**Maximum atomic spin moment and work function of films that contain nickel**

Calculations with LDA in SIESTA 5.4.2 provide the maximum atomic spin moment and work function of the 11 films that contain nickel compiled below.

```
crystal	crystal structure	film	max. spin moment of an atom (μB)	work function (eV)
CoNi2Pd3(100)	C2/m	6.4 Å	1.938	5.29
Ni3Cu2Ru(11-20)	–	7 Å, Ru at the surface	1.322	4.52
NiPd(11-20)	R-3m	6.6 Å	0.872	4.66
Ni3Cu2Ag(11-20)	–	7 Å, Ag at the surface	0.472	4.44
Ni6Pt(100)	C2/m	9.9 Å	0.701	4.81
Mg3Ni2O5(110)	–	7 Å, Ni at the surface	1.424	5.77
Ni3Cu2Pt(11-20)	–	7 Å, Pt at the surface	0.677	5.00
Fe2CoNi2Pt(100)	–	12 Å, Pt at the surface	2.224	5.34
Co3Ni2(0001)	–	10 Å, Ni at the surface	1.577	4.98
FeNi(100)	Pmmn	6.3 Å	2.921	4.16
MnNi2Sb(110)	Heusler	8.3 Å	3.755	4.47
```

The table reveals no consistent connection between work function and maximum atomic spin moment. The smallest maximum atomic spin moment in the table is that of Ni3Cu2Ag(11-20) (0.472 μB), and the largest maximum atomic spin moment is that of MnNi2Sb(110) (3.755 μB).